I ran LDA calculations in CP2K for 13 crystals that contain zinc, and the table collects the resulting formation energy, band gap and volume per atom. The mean atomic mass column comes from the chemical formula alone, not from the calculations.

\begin{tabular}{lrrrrr}
\hline
crystal & structure & formation energy (eV/atom) & mean atomic mass (u) & band gap (eV) & volume per atom (Å³) \\
\hline
ZnSiO3 & Ibam & -2.44 & 28 & 3.577 & 13.61 \\
ZnCdBr2Cl2 & Cm & -1.22 & 68 & 2.868 & 23.76 \\
MgZnSeS & Cc & -1.04 & 50 & 2.069 & 22.09 \\
ZnTe & wurtzite & -0.42 & 96 & 1.409 & 27.34 \\
MnZnSe2 & Cm & -0.49 & 70 & 1.000 & 22.28 \\
ZnHgAsBr & R3m & -0.27 & 105 & 0.000 & 27.71 \\
Zn4Se3S & Pm-3m & -0.46 & 66 & 0.000 & 17.31 \\
LaZnSb2 & P4/nmm & -0.66 & 112 & 0.000 & 24.94 \\
Zn2HgBiP & P4mm & 0.14 & 114 & 0.000 & 23.14 \\
ZnTeCl & Pmma & -0.69 & 76 & 0.000 & 25.95 \\
LaZnNi & P-62m & -0.32 & 88 & 0.000 & 18.45 \\
Zn3Te2S & I4/mmm & -0.27 & 81 & 0.000 & 20.65 \\
MnZn3 & Cu3Au type & -0.04 & 63 & 0.000 & 12.61 \\
\hline
\end{tabular}

The volume per atom is largest for ZnHgAsBr, with 27.71 Å³, and smallest for MnZn3, with 12.61 Å³. On the whole, the volume per atom rises along with the mean atomic mass: where the mean atomic mass is higher, the volume per atom is usually larger too. An example that does not fit is LaZnNi against ZnCdBr2Cl2: 88 u against 68 u in mean atomic mass, but 18.45 Å³ against 23.76 Å³ in volume per atom, so the volume per atom of LaZnNi is smaller. ZnTe and Zn2HgBiP break the pattern as well. Although Zn2HgBiP has the higher mean atomic mass (114 u, compared with 96 u for ZnTe), its volume per atom of 23.14 Å³ is smaller than the 27.34 Å³ of ZnTe.